Calculated shear modulus and mean nearest-neighbour distance for crystals that contain platinum

Here are 10 crystals that contain platinum with their shear modulus and mean nearest-neighbour distance. The values come from LDA calculations run in SIESTA.

| crystal | structure | shear modulus (GPa) | mean nearest-neighbour distance (Å) |
|---|---|---|---|
| NiPtMo | Imm2 | 132 | 2.60 |
| ZnNiPt2 | C2/m | 91 | 2.60 |
| PtS2 | Pa-3 | 46 | 2.39 |
| PtSnS4 | P2/m | 35 | 2.42 |
| LiCdPtSn | F-43m | 35 | 2.80 |
| PtSn2S6 | P-3m1 | 30 | 2.52 |
| HfPtS4 | P2/m | 30 | 2.43 |
| PtSnSe2S2 | P2/m | 28 | 2.47 |
| Ga2Pt | antifluorite | 22 | 2.55 |
| PtSn | CsCl type | 14 | 2.86 |

The largest mean nearest-neighbour distance belongs to PtSn (2.86 Å), the smallest to PtS2 (2.39 Å). I don't see any clear relation between mean nearest-neighbour distance and shear modulus in this table.